**Zirconium-doped crystals compared by distance to the site's neighbours and substitution energy**

The table below lists the distance to the site's neighbours and substitution energy of 15 zirconium-doped crystals, all calculated with PBE+D3(BJ) in VASP.

```
crystal	crystal structure	defect	mean distance to neighbours (Å)	substitution energy (eV)
LaIBr	P-6m2	Zr-doped, cell of 24 atoms	3.005	1.7
Bi3SbTe6	Cm	Zr-doped, cell of 30 atoms	2.938	-1.0
Hf2Te2SeS	P3m1	Zr-doped, cell of 36 atoms	2.870	-0.2
Hf4Te3Se3S2	P3m1	Zr-doped, cell of 36 atoms	2.779	-0.1
HfPtTeSe3	P3m1	Zr-doped, cell of 24 atoms	2.709	-0.1
HfSe2	CdI2 type	Zr-doped, −1.5% biaxial strain in the (0001) plane, cell of 27 atoms	2.673	0.0
HfSeS	P-3m1	Zr-doped, cell of 36 atoms	2.672	0.0
HfTiSe4	P-3m1	Zr-doped, cell of 24 atoms	2.667	-0.7
ReMoSn2S8	Pmm2	Zr-doped, cell of 24 atoms	2.579	-4.0
NbWSeS3	P3m1	Zr-doped, cell of 24 atoms	2.574	-0.3
NbSbS4	P3m1	Zr-doped, cell of 24 atoms	2.565	-1.7
Hf3SeS5	P3m1	Zr-doped, cell of 36 atoms	2.559	0.1
TiSnSeS3	P3m1	Zr-doped, cell of 24 atoms	2.555	-2.8
LiTi3S6	P-3m1	Zr-doped, cell of 30 atoms	2.526	-0.4
HfIN	R-3m	Zr-doped, cell of 24 atoms	2.174	0.1
```

Sorting the crystals by distance to the site's neighbours does not bring any clear order to the substitution energy. The energies below are for neutral defects, where atoms are exchanged with the pure elements.